**Computed values of density, formation energy and density of states near the Fermi level for crystals of space group P3m1**

Listed here are the density, formation energy and density of states near the Fermi level of 9 crystals of space group P3m1, each value calculated with optPBE-vdW in VASP.

| crystal | density (g/cm³) | formation energy (eV/atom) | DOS within 0.2 eV of the Fermi level (states/eV per atom) |
|---|---|---|---|
| Ta3VN2 | 13.3 | −0.86 | 0.5 |
| Al3NiCuRu | 6.4 | −0.51 | 0.5 |
| Ru2SiGe3 | 7.1 | 0.18 | 0.5 |
| Al3CoNiRu | 6.6 | −0.65 | 0.5 |
| Al3NiIrRu | 9.0 | −0.78 | 0.5 |
| TiTa3N2 | 12.8 | −1.03 | 0.4 |
| Ta3NbN2 | 13.4 | −0.87 | 0.4 |
| ScInGe2Te5 | 5.7 | −0.44 | 0.2 |
| SiGe3Sn2 | 4.9 | 0.09 | 0.1 |

Of the crystals listed, Ta3NbN2 has the highest density (13.4 g/cm³) and SiGe3Sn2 the lowest density (4.9 g/cm³). I find that a higher formation energy usually goes with a lower density here. One deviation concerns Ru2SiGe3 and Al3NiCuRu: with 0.18 eV/atom against −0.51 eV/atom, Ru2SiGe3 has the higher formation energy, yet its density, 7.1 g/cm³, is higher than the 6.4 g/cm³ of Al3NiCuRu. Whether all of these crystals can actually be made is not settled by calculations like these, and some exist only on paper.